I computed volume per atom and density for 9 crystals that contain aluminium with PET-OMat-S, using UPET. The results are in the table. The mean atomic mass column comes straight from the formula.

```
crystal      structure  volume per atom (Å³)  density (g/cm³)  mean atomic mass (u)
ZrMn4Al8        I4/mmm                  14.2            4.723                 40.53
AlInCu2O4        P-6m2                  12.2            5.679                 41.61
Al3GaSbAs2P       Amm2                  24.4            3.861                 56.66
Al5Cu2IrRu        Pmm2                  16.6            6.182                 61.70
Al2GaInBAs5        R3m                  22.8            4.541                 62.39
Al2NiCu2Rh3       Fmm2                  13.1            8.686                 68.56
ZnAlInTe2S2         C2                  28.4            4.392                 75.21
AlGaIn2As4       P-42m                  26.5            4.899                 78.25
LaAl2Sb2         P-3m1                  27.3            5.310                 87.28
```

The volume per atom and the mean atomic mass tend to rise together in this table. Compare Al3GaSbAs2P and Al2NiCu2Rh3. The volume per atom of Al3GaSbAs2P is larger (24.4 Å³ against 13.1 Å³), but its mean atomic mass, 56.66 u, is lower than that of Al2NiCu2Rh3, 68.56 u. The 3 crystals that contain copper have a mean volume per atom of 14.0 Å³. The others average 23.9 Å³. ZnAlInTe2S2 has the largest volume per atom in the table, 28.4 Å³. AlInCu2O4 has the smallest, 12.2 Å³.